For each of 6 point defects in crystals that contain bismuth, the following table gives the outward shift of the neighbours and defect formation energy as calculated with MACE-MPA-0+D3(BJ) in MACE 0.3.16.

```
crystal      crystal structure                                                                      defect  mean outward shift of neighbours (Å)  defect formation energy (eV)
Sc2BiClO4               P4/mmm                                                Cl vacancy, cell of 31 atoms                                −0.033                         4.123
Bi2SeO5                   Aem2                                   O vacancy (site 4 of 6), cell of 31 atoms                                −0.056                         2.621
ScBiTeO2                  Fmm2  Bi-on-Te antisite, −2% biaxial strain in the (110) plane, cell of 25 atoms                                −0.003                         1.739
BiI                       C2/m                            I-on-Bi antisite (3-fold site), cell of 24 atoms                                 0.267                         0.879
Bi2Sb2Te3S3                R3m                           Te-on-Sb antisite (site 1 of 2), cell of 30 atoms                                 0.007                         0.834
LiBiBr2Cl2                Cmmm                                         Br-on-Cl antisite, cell of 24 atoms                                 0.113                         0.334
```

The lowest defect formation energy is found for the Br-on-Cl antisite in LiBiBr2Cl2 (0.334 eV), the highest defect formation energy for the Cl vacancy in Sc2BiClO4 (4.123 eV). Crystals with a larger outward shift of the neighbours tend to have a lower defect formation energy. An exception is the Cl vacancy in Sc2BiClO4: its outward shift of the neighbours (−0.033 Å) is larger than that of the O vacancy in Bi2SeO5 (−0.056 Å), yet its defect formation energy, 4.123 eV, is higher than that of the O vacancy in Bi2SeO5 (2.621 eV).

Only neutral defects are considered here, and the atoms involved are exchanged with the pure elements.